### Results for crystals of two elements: minimum optical phonon frequency and mean nearest-neighbour distance

What follows is a table of 10 crystals of two elements together with their minimum optical phonon frequency and mean nearest-neighbour distance, each value calculated with SevenNet-0+D3(BJ) in SevenNet 0.13.0.

```
crystal  structure  min. optical phonon at Γ (cm⁻¹)  mean nearest-neighbour distance (Å)
GaP       wurtzite                             78.8                                2.354
InS          P-6m2                             20.9                                2.531
Au2S         Pn-3m                             22.7                                2.280
TaAs        I4_1md                             83.8                                2.598
InSe         P-6m2                             11.3                                2.663
Sb2Se3        Pnma                             18.8                                2.713
AlSe          C2/m                             92.0                                2.449
InTe         P-6m2                             10.4                                2.826
GaSe          C2/m                             71.7                                2.446
SiO2        P6_322                            -27.0                                1.617
```

In this table, minimum optical phonon frequency and mean nearest-neighbour distance show no clear relation to each other. A mean minimum optical phonon frequency of 14.2 cm⁻¹ is found for the 3 crystals that contain indium, and one of 48.7 cm⁻¹ for the remaining crystals. Of the crystals in the table, AlSe has the highest minimum optical phonon frequency, at 92.0 cm⁻¹, and SiO2 the lowest minimum optical phonon frequency, at -27.0 cm⁻¹. The series InS 20.9 cm⁻¹, InSe 11.3 cm⁻¹, InTe 10.4 cm⁻¹ differs in a single element that descends one group, and along it the minimum optical phonon frequency goes down each time.

The phonon frequencies are tabulated with imaginary values shown as negative, and a structure with any such value is not stable in the form that was calculated.